### Elastic constant C12, Young's modulus and elastic constant C13 of crystals of space group R3

For 11 crystals of space group R3, the elastic constant C12, Young's modulus and elastic constant C13 were computed at the MACE-MPA-0 level with MACE. The table gives the results.

```
crystal     C12 (GPa)  Young's modulus (GPa)  C13 (GPa)
Li2ZrMoO6          61                 143.31         55
Sc2GaInS6          70                  74.04         54
LiSn2BiO6          88                 136.89         59
MgZn4CdO6          96                  92.13         84
SrCdSn2O6         107                 118.75         66
AlIn3O6           139                 196.62        101
Al4CuPt3          139                 166.99        125
Hf2FeCuO6         145                 120.19         93
GaCuSi2O6         159                 130.38         96
Co6PdPtSi8        166                 224.31        162
NiIr3Si4          198                 222.63        181
```

- The table shows a tendency for the elastic constant C13 to rise along with the elastic constant C12.
- GaCuSi2O6 and Al4CuPt3 go against this tendency. GaCuSi2O6 has the higher elastic constant C12 (159 GPa against 139 GPa), yet its elastic constant C13, 96 GPa, is lower than that of Al4CuPt3, 125 GPa.
- Crystals that contain silicon (3 in the table) reach a mean elastic constant C12 of 174 GPa, compared with 106 GPa for the rest.